Below are calculated values of formation energy and density for 11 crystals that contain silicon. The calculations used PBEsol in GPAW 26.7.0.

\begin{tabular}{lrrr}
\hline
crystal & structure & formation energy (eV/atom) & density (g/cm³) \\
\hline
Si3GeSn2 & I-4m2 & 0.130 & 4.36 \\
VMoSi3Ge & Amm2 & -0.453 & 6.27 \\
CdCu2SiSe4 & I-42m & -0.363 & 5.50 \\
SiC & Ama2 & 0.723 & 3.00 \\
Si5Sn3 & Pm & 0.108 & 4.14 \\
WMoSiGe3 & Amm2 & -0.227 & 10.04 \\
Hf3Rh3SiGe2 & P-6 & -0.973 & 11.78 \\
ZrSiO4 & Cmc2\_1 & -3.005 & 2.17 \\
Co2Pd2Si3Ge & Pm & -0.573 & 7.62 \\
Sc2Si2O7 & C2/m & -3.206 & 3.38 \\
Zr3Mo2Si3 & P6\_3/mcm & -0.786 & 6.86 \\
\hline
\end{tabular}

Hf3Rh3SiGe2 has the highest density in the table, at 11.78 g/cm³. ZrSiO4 has the lowest, at 2.17 g/cm³. The density and the formation energy show no clear relation in this table. Split the table into the 5 crystals that contain germanium and the rest. The mean density is 8.01 g/cm³ for the first group and 4.17 g/cm³ for the second.